**A table of volume per atom and density for crystals that contain ruthenium**

We start with 9 crystals that contain ruthenium. Their volume per atom and density were calculated with r2SCAN in VASP 6.6.1, and the table shows the results. The mean atomic mass was not obtained from the calculations but simply worked out from each formula.

```
crystal                    volume per atom (Å³)  mean atomic mass (u)  density (g/cm³)
TaRu2 (cubic Laves)                       15.31                   128             13.8
HfRuWC (P-6m2)                            13.78                   119             14.3
TiTaNbRu9 (P4mm)                          14.40                   103             11.8
RuMo (P4/mmm)                             14.77                    99             11.1
Al8Cu2PtRu (C222)                         15.09                    53              5.9
VRuSi2 (P4/mmm)                           12.55                    52              6.9
IrRu3O8 (C2/m)                            10.51                    52              8.2
CaRuO3 (cubic perovskite)                 11.86                    38              5.3
Ca2LiRuO6 (I4/m)                          11.03                    28              4.3
```

A higher mean atomic mass and a larger volume per atom tend to go together in these crystals, even if not every crystal fits the pattern. HfRuWC and Al8Cu2PtRu are an example that does not fit. Although the mean atomic mass of HfRuWC is higher (119 u, versus 53 u for Al8Cu2PtRu), its volume per atom is smaller (13.78 Å³, versus 15.09 Å³). If we separate out the 3 crystals that contain oxygen, their volume per atom averages 11.13 Å³, against 14.32 Å³ for the others. The volume per atom ranges from 10.51 Å³ for IrRu3O8 up to 15.31 Å³ for TaRu2.